Maximum atomic spin moment and magnetocrystalline anisotropy energy of crystals that contain gallium, computed values

Listed here are 6 crystals that contain gallium together with their maximum atomic spin moment and magnetocrystalline anisotropy energy, which were computed with PBEsol using VASP 6.6.1.

```
crystal    structure  max. spin moment of an atom (μB)  magnetic anisotropy, positive for an easy axis (meV/atom)
MnGaNi2       I4/mmm                               3.2                                                    −0.1058
Mn3GaCo4      P4/mmm                               2.8                                                    −0.0072
GaFe3Co4      P4/mmm                               2.7                                                    −0.0090
GaCo4Ni3      P4/mmm                               1.5                                                     0.1188
Mn12Al3Ga      Im-3m                               1.5                                                     0.0000
Sc2GaCo       P4/mmm                               0.7                                                     0.0019
```

Among the entries, MnGaNi2 has the largest maximum atomic spin moment at 3.2 μB, while Sc2GaCo has the smallest, at 0.7 μB. There is a general tendency for the magnetocrystalline anisotropy energy to be lower in crystals whose maximum atomic spin moment is larger. This is not without exceptions. Mn3GaCo4, whose maximum atomic spin moment of 2.8 μB is larger than that of GaFe3Co4 (2.7 μB), has a magnetocrystalline anisotropy energy of −0.0072 meV/atom, which is higher than the −0.0090 meV/atom of GaFe3Co4.